**Crystals of space group P-4: band gap and mean nearest-neighbour distance**

The band gap and mean nearest-neighbour distance of 8 crystals of space group P-4 were calculated with PBEsol in Quantum ESPRESSO and are gathered in the table that follows. The column of mean atomic masses is derived from the formulas and is independent of the calculations. Band gaps calculated with PBEsol are usually smaller than measured ones.

| crystal | band gap (eV) | mean atomic mass (u) | mean nearest-neighbour distance (Å) |
|---|---|---|---|
| Si3CO8 | 6.25 | 18.7 | 1.525 |
| ScGaN2O8 | 3.85 | 22.6 | 1.465 |
| La2Y2Sc3AlO12 | 3.26 | 40.5 | 2.055 |
| Y2CuAgCl8 | 2.92 | 52.7 | 2.434 |
| Sc2CuAgCl8 | 2.18 | 45.4 | 2.328 |
| TaNb2VO10 | 2.16 | 41.3 | 1.776 |
| In2CuAgCl8 | 1.26 | 57.1 | 2.352 |
| ZnGeAsP | 0.78 | 61.0 | 2.375 |

Crystals with a higher mean atomic mass tend to have a larger mean nearest-neighbour distance as well, though the trend is not strict. Compare ScGaN2O8 with Si3CO8. The former has the higher mean atomic mass, 22.6 u against 18.7 u, but its mean nearest-neighbour distance is smaller, 1.465 Å against 1.525 Å. Of the crystals in the table, Y2CuAgCl8 has the largest mean nearest-neighbour distance, at 2.434 Å, and ScGaN2O8 has the smallest, at 1.465 Å.